For this sheet I ran PBE+D3(BJ) calculations in VASP 6.6.1 on 10 sheets that contain antimony. The table gives the resulting band gap, density of states near the Fermi level and energy above the bulk.

```
crystal             form  band gap (eV)  DOS within 0.2 eV of the Fermi level (states/eV per atom)  energy above the bulk (J/m²)
GaCuSb2Se5      2 layers          0.000                                                       0.20                          0.44
VSbSe4          2 layers          0.000                                                       0.47                          0.50
TiSbTe2Se2  single layer          0.000                                                       0.35                          0.46
NbSbS4          2 layers          0.000                                                       0.18                          0.42
TaSbSe4     single layer          0.000                                                       0.28                          0.45
NbSbTe4         2 layers          0.000                                                       0.54                          0.54
AlSb            2 layers          0.000                                                       0.46                          0.71
ScSbTe2S        3 layers          0.000                                                       0.21                          0.89
HfSbCl          2 layers          0.000                                                       0.55                          0.43
In2BiSb     single layer          0.000                                                       0.24                          0.87
```

Among these crystals, the energy above the bulk of ScSbTe2S is highest, at 0.89 J/m², while that of NbSbS4 is lowest, at 0.42 J/m². Sorting the crystals by density of states near the Fermi level does not bring their energy above the bulk into any recognisable order. The 4 crystals that contain selenium have a mean energy above the bulk of 0.46 J/m². For the others the mean is 0.64 J/m².